**Point defects in crystals that contain yttrium and their distance to the site's neighbours, maximum atomic spin moment, change in volume per atom and maximum gap near the Fermi level**

Here you find calculated distance to the site's neighbours, maximum atomic spin moment, change in volume per atom and maximum gap near the Fermi level for 8 point defects in crystals that contain yttrium. The method is r2SCAN, and the program is VASP 6.6.1.

| crystal | crystal structure | defect | mean distance to neighbours (Å) | max. spin moment of an atom (μB) | change in volume (%) | max. gap near the Fermi level (eV) |
|---|---|---|---|---|---|---|
| Y2TaNbO8 | C2 | Hf-doped, cell of 24 atoms | 2.218 | 0.7 | -3.183 | 3.279 |
| YTaO4 | P2/c | 25% Hf | 2.211 | 0.6 | -3.060 | 3.747 |
| YAsO4 | I4_1/a | Hf-doped, cell of 24 atoms | 2.229 | 0.3 | -2.147 | 1.926 |
| LuYTa2O8 | C2 | 6.25% F | 2.097 | 0.6 | 0.404 | 3.666 |
| YScInN3 | P3m1 | Hg-doped, cell of 24 atoms | 2.441 | 0.1 | 1.026 | 1.272 |
| YSc3Al2N6 | Cm | 8.33% C | 2.321 | 0.3 | 1.631 | 1.337 |
| La2YAlO6 | R-3 | 16.7% N | 2.029 | 0.6 | 1.969 | 2.458 |
| YAlO3 | R32 | 16.7% N | 2.106 | 0.5 | 2.299 | 2.551 |

- Hg-doped YScInN3 has the smallest maximum gap near the Fermi level of all entries. YTaO4 with 25% Hf has the largest maximum gap near the Fermi level.
- Crystals with a larger maximum gap near the Fermi level tend to have a larger maximum atomic spin moment as well.
- Take YTaO4 with 25% Hf and Hf-doped Y2TaNbO8. The maximum gap near the Fermi level of YTaO4 with 25% Hf is larger (3.747 eV vs. 3.279 eV), but its maximum atomic spin moment is smaller (0.6 μB vs. 0.7 μB). This goes against the trend.
- Take the 3 crystals that contain tantalum. On average, their maximum gap near the Fermi level is 3.564 eV. The other crystals average 1.909 eV.